The following table holds calculated surface energy, work function and density of states near the Fermi level for 8 films with (10-10) faces. The calculations used PBE and were run in Quantum ESPRESSO 7.5.

```
crystal         crystal structure    film  surface energy (J/m²)  work function (eV)  DOS within 0.2 eV of the Fermi level (states/eV per atom)
NbVC2(10-10)                 R-3m   4.4 Å                    3.3                 4.4                                                       0.53
NbN(10-10)              NiAs type  12.9 Å                    2.2                 3.7                                                       0.46
V3CN2(10-10)                P-3m1   7.6 Å                    2.1                 4.2                                                       0.66
ScNbInC(10-10)             P6_3mc   8.4 Å                    2.0                 3.5                                                       0.77
Ni(10-10)                     hcp  12.9 Å                    2.0                 4.9                                                       1.99
YAlPd(10-10)                P-62m  18.6 Å                    1.4                 3.0                                                       0.76
In3Ni2(10-10)               P-3m1  11.5 Å                    1.2                 4.3                                                       0.52
AlCu(10-10)                  R-3m   6.4 Å                    1.0                 4.3                                                       0.32
```

No crystal here exceeds NbVC2(10-10) in surface energy, and none falls below AlCu(10-10). No tendency connects the surface energy with the density of states near the Fermi level among these crystals. A mean surface energy of 2.5 J/m² is found for the 3 crystals that contain niobium, compared with 1.5 J/m² for the rest.